# Calculated minimum direct gaps of crystals of three elements

We compute the minimum direct gaps of 10 crystals of three elements with WC, using ABINIT 10.8.3, and collect the results in the table below. Before computing these values, we optimize the structures with PBE. The mean atomic mass column reflects the composition only and is not a result of the calculations.

```
crystal	structure	mean atomic mass (u)	minimum direct gap (eV)
Si2GeO6	C2	25.0	4.732
Si3GeO8	C2	23.7	4.688
Sc3GaO6	R-3	30.1	4.316
HfTiO4	Pc	48.4	2.911
SiGeO4	Cmmm	27.5	2.622
NbGaO4	Cmmm	37.8	1.547
NaNbS2	P6_3/mmc	45.0	1.352
CeSO	half-Heusler	62.7	1.167
LiPSe2	Cc	49.0	0.901
GeSnO4	Cmmm	42.6	0.542
```

A higher mean atomic mass mostly goes with a smaller minimum direct gap in this set. The trend does not hold for HfTiO4 and NbGaO4. Although the mean atomic mass of HfTiO4 is higher (48.4 u against 37.8 u), its minimum direct gap is larger (2.911 eV against 1.547 eV).